### Crystals that contain tellurium and their Fermi velocities

The table lists 10 crystals that contain tellurium together with their Fermi velocities, as calculated with optB86b-vdW in VASP. Before these calculations, we relaxed all structures with PBEsol. The mean atomic mass needs no calculation, since the formula fixes it.

| crystal | mean Fermi velocity (×10⁵ m/s) | mean atomic mass (u) |
|---|---|---|
| NaGaTeSe (P4mm) | 7.11 | 74.82 |
| MnTe (wurtzite) | 1.30 | 91.27 |
| GaAgTeSe (P4mm) | 5.53 | 96.04 |
| GaInTeSe (P4mm) | 7.97 | 97.78 |
| Cd2TeSe (R-3m) | 4.72 | 107.85 |
| ZnSnTe2 (Cm) | 7.74 | 109.82 |
| GaAuTeSe (P4/mmm) | 7.08 | 118.32 |
| CdTe (rock salt) | 5.86 | 120.00 |
| GaTlTeSe (P4mm) | 6.42 | 120.17 |
| Hg2TeSe (R-3m) | 6.82 | 151.94 |

As far as this table goes, the Fermi velocity and the mean atomic mass look unrelated. The Fermi velocity barely separates NaGaTeSe from GaAuTeSe, at 7.11 ×10⁵ m/s and 7.08 ×10⁵ m/s, while the mean atomic mass does, at 74.82 u and 118.32 u.

Whether all of these crystals can be made is not something these calculations tell us, and some are known only on paper.